**Lattice parameter c, maximum atomic spin moment and band gap on the k-point mesh of crystals of space group P-31m that contain oxygen**

The table lists the lattice parameter c, maximum atomic spin moment and band gap on the k-point mesh of 9 crystals of space group P-31m that contain oxygen, as calculated with PBE+U in VASP 6.6.1. Zero stands for any gap under 0.1 eV. The mean atomic mass column follows directly from the formula, not from the calculations.

```
crystal	c (Å)	max. spin moment of an atom (μB)	gap on the k-point mesh (eV)	mean atomic mass (u)
Rb2Fe2Si2O7	6.801	3.78	0.21	34.68
Mn2Cu5O6	5.717	4.07	0.00	40.28
Rb2Mn2Ge2O7	7.059	4.63	2.04	41.39
Mn2Au5O6	6.191	4.11	0.00	91.59
Na3Mn2Ag2O6	6.275	3.79	0.00	37.74
Rb2Co2Ge2O7	6.938	2.74	2.07	42.00
K2Co2Si2O7	6.656	2.74	0.13	28.02
Na2Mn2Ge2O7	6.836	4.61	1.42	31.78
Cr2Ag5O6	6.253	2.86	0.00	56.87
```

The lattice parameter c mostly increases along with the band gap on the k-point mesh. This does not hold for Rb2Co2Ge2O7 and Rb2Mn2Ge2O7. The band gap on the k-point mesh of Rb2Co2Ge2O7 is larger, 2.07 eV against 2.04 eV, while its lattice parameter c is smaller, 6.938 Å against 7.059 Å. For the 3 crystals that contain germanium, the lattice parameter c averages 6.944 Å. The remaining crystals average 6.316 Å.